The bulk modulus and maximum zone-centre phonon frequency without LO shift of crystals of space group P4/mmm that contain rhodium

Here we turn to 11 crystals of space group P4/mmm that contain rhodium, whose bulk modulus and maximum zone-centre phonon frequency without LO shift were calculated with PBEsol. All calculations were made in Quantum ESPRESSO, and the table below sets out the results.

```
crystal  bulk modulus (GPa)  max. phonon at Γ, no LO shift (cm⁻¹)
Al2CuRh              167.45                                 372.0
Al2NiRh              191.01                                 401.3
AlCuRh2              218.53                                 318.7
Al2RhIr              229.40                                 424.8
NbRh                 244.67                                 223.4
NbNi2Rh              249.24                                 250.8
VRh                  259.44                                 256.5
NbCo2Rh              269.88                                 254.6
TaCo2Rh              280.69                                 262.1
TaRh2Ir              315.71                                 227.7
NbRhIr2              325.61                                 208.0
```

The highest bulk modulus in the table belongs to NbRhIr2 (325.61 GPa), the lowest to Al2CuRh (167.45 GPa). Crystals with a higher maximum zone-centre phonon frequency without LO shift tend to have a lower bulk modulus, though the rule is not without exceptions. The tendency does not hold for TaCo2Rh and NbRh. Here the crystal with the higher maximum zone-centre phonon frequency without LO shift, TaCo2Rh (262.1 cm⁻¹ against 223.4 cm⁻¹), has the higher bulk modulus: 280.69 GPa against 244.67 GPa.